## Results for point defects in crystals that contain barium: change in volume per atom, distance to the site's neighbours and substitution energy

The table below lists change in volume per atom, distance to the site's neighbours and substitution energy for 6 point defects in crystals that contain barium. All values were calculated with LDA in the unnamed code.

| crystal | crystal structure | defect | change in volume (%) | mean distance to neighbours (Å) | substitution energy (eV) |
|---|---|---|---|---|---|
| BaSrNb2O6 | Fm-3m | In-doped, cell of 30 atoms | 1.42 | 2.088 | 3.2 |
| Ba2IrO4 | I4/mmm | P-doped, cell of 35 atoms | 3.15 | 2.214 | 5.2 |
| BaPtP | P2_13 | Se-doped, cell of 48 atoms | 0.72 | 2.528 | 0.2 |
| BaTiO3 | Amm2 | Sr-doped, cell of 40 atoms | -0.80 | 2.752 | -0.1 |
| BaGa6Ir | P4/mmm | K-doped, cell of 32 atoms | -0.35 | 3.380 | 1.7 |
| BaGe | Cmcm | Cs-doped, cell of 32 atoms | 0.78 | 3.809 | 1.3 |

Sorting by change in volume per atom roughly sorts by substitution energy too. A larger change in volume per atom mostly means a higher substitution energy. An exception: Se-doped BaPtP has a larger change in volume per atom than K-doped BaGa6Ir (0.72 %, -0.35 %), but a lower substitution energy (0.2 eV, 1.7 eV). The substitution energy ranges from -0.1 eV for Sr-doped BaTiO3 to 5.2 eV for P-doped Ba2IrO4.

Defects are taken as neutral, and atoms are exchanged with the pure elements in the energies given.